### Comparison of density of states near the Fermi level and outward shift of the neighbours across point defects in crystals that contain tantalum

The following values of density of states near the Fermi level and outward shift of the neighbours were computed for 8 point defects in crystals that contain tantalum. All calculations were performed with PBEsol in the unnamed plane-wave code.

| crystal | crystal structure | defect | DOS within 0.4 eV of the Fermi level (states/eV per atom) | mean outward shift of neighbours (Å) |
|---|---|---|---|---|
| TaSi2C3 | P3m1 | Si vacancy (site 2 of 4), cell of 47 atoms | 0.24 | 0.31 |
| TaPbS2 | P6_3/mmc | Pb-on-S antisite, cell of 32 atoms | 0.38 | 0.06 |
| ZrTaC2 | R-3m | Zr vacancy, cell of 27 atoms | 0.23 | 0.05 |
| TaAl4Ir5 | P4/mmm | Ta-on-Al antisite (site 1 of 2), cell of 40 atoms | 0.25 | 0.04 |
| TaGe2 | P6_222 | Ta-on-Ge antisite, cell of 27 atoms | 0.35 | 0.01 |
| Ta6AlSiC4 | P-6m2 | Ta vacancy (site 2 of 3), cell of 47 atoms | 0.33 | 0.00 |
| TaW7N8 | Pm | N vacancy (site 8 of 8), cell of 31 atoms | 0.42 | -0.02 |
| TiTaAl2 | P4/mmm | Al vacancy, cell of 31 atoms | 0.66 | -0.02 |

Of the crystals listed, the Al vacancy in TiTaAl2 has the highest density of states near the Fermi level (0.66 states/eV per atom), while the Zr vacancy in ZrTaC2 has the lowest density of states near the Fermi level (0.23 states/eV per atom). As a rule, though not without exceptions, the outward shift of the neighbours is smaller for those crystals whose density of states near the Fermi level is higher. The trend does not hold for the Pb-on-S antisite in TaPbS2 and the Ta-on-Al antisite in TaAl4Ir5: although the Pb-on-S antisite in TaPbS2 has the higher density of states near the Fermi level of the two (0.38 states/eV per atom against 0.25 states/eV per atom), its outward shift of the neighbours of 0.06 Å is larger than the 0.04 Å of the Ta-on-Al antisite in TaAl4Ir5.